Listed here are 7 crystals of space group P4/mmm with their mean nearest-neighbour distance, density of states near the Fermi level and density, calculated at the PBE level using VASP. Volumes calculated with PBE tend to be slightly larger than measured ones, so the densities come out slightly too low.

```
crystal    mean nearest-neighbour distance (Å)  DOS within 0.2 eV of the Fermi level (states/eV per atom)  density (g/cm³)
HfNiPb5                                   3.01                                                        0.6           11.505
TiGaCu6                                   2.60                                                        0.6            7.968
Mg2NiAu                                   2.77                                                        0.5            7.838
Ba2GaAuO4                                 2.32                                                        0.1            7.245
Sr2ZnOsO6                                 2.11                                                        0.6            6.697
Ba2TiCrO6                                 2.14                                                        0.3            6.194
WSeO6                                     1.88                                                        0.5            5.504
```

HfNiPb5 has the largest mean nearest-neighbour distance in the table, at 3.01 Å, while WSeO6 has the smallest, at 1.88 Å. Where one crystal has a larger mean nearest-neighbour distance than another, its density is in most cases higher too. Compared with TiGaCu6, Mg2NiAu has a larger mean nearest-neighbour distance, 2.77 Å against 2.60 Å. Its density, however, is lower: 7.838 g/cm³ for Mg2NiAu and 7.968 g/cm³ for TiGaCu6.